Results for crystals that contain magnesium: effective electron mass and transverse speed of sound

The effective electron mass and transverse speed of sound of 17 crystals that contain magnesium are listed below. They were computed with VASP, using PBEsol.

```
crystal      structure  electron mass (mₑ)  transverse speed of sound (km/s)
MgCdTe2           P3m1               0.111                               1.6
MgCd2Te2Se          Cm               0.099                               1.6
Mg5TeSe4         I-4m2               0.187                               2.0
MgZnSe2          I-42d               0.143                               2.2
MgZn3Se4            Cm               0.113                               2.2
Mg2SeS            P3m1               0.223                               2.4
MgZn3Se2S2        Cmm2               0.151                               2.5
MgPbS2            R-3m               0.294                               2.5
MgGeAsP     I2_12_12_1               0.160                               2.8
MgZn3O4             Cm               0.199                               2.9
MgHf2O5           Cmcm               0.479                               3.0
CaMgSe2         P4/mmm               0.276                               3.0
MgZnIn4O8        F-43m               0.207                               3.1
CsKMg2F6         Fm-3m               0.467                               3.3
CaMg3S4          Pm-3m               0.337                               4.3
Mg3Zn2O5          C2/m               0.284                               4.4
MgAl2O4         spinel               0.373                               5.3
```

The mean transverse speed of sound is 1.7 km/s for the 3 crystals that contain tellurium. It is 3.1 km/s for the remaining crystals. The table shows a link between the two properties. A higher transverse speed of sound mostly comes with a larger effective electron mass. Mg3Zn2O5 and MgHf2O5 go against this tendency. The transverse speed of sound of Mg3Zn2O5 is higher, 4.4 km/s against 3.0 km/s. Yet its effective electron mass is smaller, 0.284 mₑ against 0.479 mₑ. MgZnIn4O8 is another exception. Its transverse speed of sound is higher than that of MgPbS2, at 3.1 km/s against 2.5 km/s. Yet its effective electron mass is smaller, at 0.207 mₑ against 0.294 mₑ.